Calculations with LDA in VASP gave the maximum shift of a host atom, outward shift of the neighbours and defect formation energy of the 6 palladium vacancies in this table.

```
crystal	crystal structure	defect	max. shift of a host atom (Å)	mean outward shift of neighbours (Å)	defect formation energy (eV)
La2Pd3Pt3	P-4m2	Pd vacancy (next to 4 La, 4 Pd and 4 Pt), cell of 31 atoms	0.1	-0.02	1.4
HfPdSn	half-Heusler	Pd vacancy, cell of 23 atoms	0.1	-0.10	3.1
SrPd5	P6/mmm	Pd vacancy (6-fold site), cell of 35 atoms	0.2	-0.07	1.0
PdS2	Pbca	Pd vacancy, cell of 23 atoms	0.2	0.07	0.2
LaGa3Pd	I-4m2	Pd vacancy, cell of 24 atoms	0.2	-0.01	1.8
PdTeSe	P3m1	Pd vacancy, cell of 26 atoms	0.4	0.22	1.6
```

As a tendency, the maximum shift of a host atom is larger where the outward shift of the neighbours is larger. The Pd vacancy in La2Pd3Pt3 breaks this tendency: its outward shift of the neighbours is larger than that of the Pd vacancy in SrPd5 (−0.02 Å against −0.07 Å), yet its maximum shift of a host atom is smaller (0.1 Å against 0.2 Å). The Pd vacancy in PdTeSe has the largest outward shift of the neighbours in the table, 0.22 Å. The Pd vacancy in HfPdSn has the smallest outward shift of the neighbours, −0.10 Å.